**Point defects in crystals that contain cobalt and their maximum atomic spin moment and maximum shift of a host atom**

Let's start with the table. It has 9 point defects in crystals that contain cobalt, and the maximum atomic spin moment and maximum shift of a host atom for each come from calculations with PBEsol in VASP.

| crystal | crystal structure | defect | max. spin moment of an atom (μB) | max. shift of a host atom (Å) |
|---|---|---|---|---|
| Co4WMo | F-43m | Co-on-Mo antisite, cell of 24 atoms | 1.228 | 0.10 |
| CoCu | WC type | Cu-on-Co antisite, cell of 36 atoms | 1.493 | 0.03 |
| CoF2 | P4_2/mnm | F interstitial, cell of 25 atoms | 2.756 | 0.47 |
| K2CoSe2O6 | R-3m | O vacancy, cell of 32 atoms | 2.564 | 0.27 |
| CoNi3 | Cu3Au type | Ni vacancy, cell of 31 atoms | 1.739 | 0.04 |
| Co2Sb | P4/nmm | O interstitial, cell of 25 atoms | 0.917 | 0.20 |
| LiCo3O6 | C2/m | Co vacancy (site 2 of 2), cell of 29 atoms | 0.798 | 1.67 |
| Sr2CoReO6 | I4/m | Sr vacancy, cell of 29 atoms | 2.499 | 0.29 |
| AlCo | CsCl type | Co-on-Al antisite, cell of 32 atoms | 1.508 | 0.03 |

Maximum atomic spin moment and maximum shift of a host atom don't seem to be connected in any clear way for these crystals. For maximum atomic spin moment, the two ends are the F interstitial in CoF2 at 2.756 μB and the Co vacancy in LiCo3O6 at 0.798 μB.